Here we turn to 9 crystals that contain sulfur. Their elastic constant C11, elastic constant C44 and maximum zone-centre phonon frequency without LO shift, as calculated with MACE-MPA-0 in MACE 0.3.16, are listed in the table that follows.

\begin{tabular}{lrrrr}
\hline
crystal & structure & C11 (GPa) & C44 (GPa) & max. phonon at Γ, no LO shift (cm⁻¹) \\
\hline
Na3SeS2 & P4/mmm & 20.6 & 12.1 & 234.81 \\
Mg3Te2S & I-4m2 & 69.0 & 19.1 & 294.07 \\
Zn2Hg2SeS3 & P3m1 & 78.9 & 17.0 & 293.41 \\
GaCuBS4 & I-4 & 82.6 & 32.9 & 544.28 \\
Mg2Zn2CdS5 & R3m & 94.2 & 17.4 & 373.93 \\
Fe2HgS4 & spinel & 102.3 & 39.5 & 367.87 \\
Sc2AlInS6 & R3 & 126.9 & 32.8 & 322.97 \\
ZnBeS2 & P-6m2 & 164.5 & 31.7 & 431.77 \\
LuTiSO6 & P312 & 270.6 & 70.2 & 674.10 \\
\hline
\end{tabular}

The maximum zone-centre phonon frequency without LO shift ranges from 234.81 cm⁻¹ for Na3SeS2 up to 674.10 cm⁻¹ for LuTiSO6. In most cases, a crystal with a higher maximum zone-centre phonon frequency without LO shift also has a higher elastic constant C44, though this should be read as a tendency rather than a strict rule. The tendency does not hold for Mg2Zn2CdS5 and Sc2AlInS6. With a higher maximum zone-centre phonon frequency without LO shift (373.93 cm⁻¹ against 322.97 cm⁻¹), Mg2Zn2CdS5 still has a lower elastic constant C44 (17.4 GPa against 32.8 GPa). We see the same kind of departure in ZnBeS2 and Fe2HgS4. Of the two, ZnBeS2 has the higher maximum zone-centre phonon frequency without LO shift, with 431.77 cm⁻¹ against 367.87 cm⁻¹ for Fe2HgS4, and yet the elastic constant C44 of ZnBeS2, 31.7 GPa, is lower than that of Fe2HgS4, 39.5 GPa.